This table lists the Poisson's ratio and elastic constant C33 of 14 crystals of space group P6/mmm that contain boron, which I calculated with PET-OMat-S in UPET.

| crystal | Poisson's ratio | C33 (GPa) |
|---|---|---|
| YPt4B | 0.341 | 302 |
| ScFe3B2 | 0.334 | 211 |
| YPd4B | 0.333 | 247 |
| Ce2Pt3Ru3B4 | 0.321 | 302 |
| WB2 | 0.313 | 268 |
| FeB2 | 0.282 | 168 |
| ScNi3B2 | 0.275 | 343 |
| MoB2 | 0.267 | 337 |
| TaB2 | 0.221 | 407 |
| NbB2 | 0.193 | 408 |
| VB2 | 0.170 | 479 |
| ZrTi3B8 | 0.136 | 409 |
| YB2 | 0.130 | 315 |
| ZrB2 | 0.129 | 409 |

Crystals with a higher elastic constant C33 mostly have a lower Poisson's ratio. Compare YPt4B with FeB2. With 302 GPa against 168 GPa, YPt4B has a higher elastic constant C33, yet its Poisson's ratio of 0.341 is higher than the 0.282 of FeB2.

The tendency likewise fails for TaB2 against YB2. The elastic constant C33 is higher for TaB2 (407 GPa) than for YB2 (315 GPa), while the Poisson's ratio is higher for TaB2 (0.221) than for YB2 (0.130). Of all the crystals here, YPt4B has the highest Poisson's ratio (0.341) and ZrB2 the lowest Poisson's ratio (0.129).